**Minimum optical phonon frequency, mean nearest-neighbour distance and maximum zone-centre phonon frequency without LO shift across crystals that contain tantalum**

So what we're looking at is minimum optical phonon frequency, mean nearest-neighbour distance and maximum zone-centre phonon frequency without LO shift for 8 crystals that contain tantalum, all calculated with HSE06 in the unnamed code.

```
crystal   structure  min. optical phonon at Γ (cm⁻¹)  mean nearest-neighbour distance (Å)  max. phonon at Γ, no LO shift (cm⁻¹)
TaPt2        I4/mmm                            113.6                               2.7349                                183.21
TaNb2Mo3     P4/mmm                             66.2                               2.7730                                261.05
TaSi2          Fddd                            153.8                               2.5262                                452.54
TaNi6Si4      P-6m2                            110.5                               2.2752                                453.59
Ti2TaSi2     P4/mbm                             91.3                               2.4967                                468.17
Ta2Al3Pt   P6_3/mmc                             84.4                               2.6257                                537.81
TaMoN2         Pmma                            144.6                               2.1706                                673.32
Hf2TaN         Cmmm                            113.3                               2.1929                                678.98
```

Now compare mean nearest-neighbour distance with maximum zone-centre phonon frequency without LO shift: crystals with a larger mean nearest-neighbour distance mostly have a lower maximum zone-centre phonon frequency without LO shift. Not every crystal fits, though. Ta2Al3Pt has a mean nearest-neighbour distance of 2.6257 Å against 2.2752 Å for TaNi6Si4, but its maximum zone-centre phonon frequency without LO shift, at 537.81 cm⁻¹, is higher than the 453.59 cm⁻¹ of TaNi6Si4. Among these crystals, TaNb2Mo3 has the largest mean nearest-neighbour distance, 2.7730 Å, while TaMoN2 has the smallest, 2.1706 Å.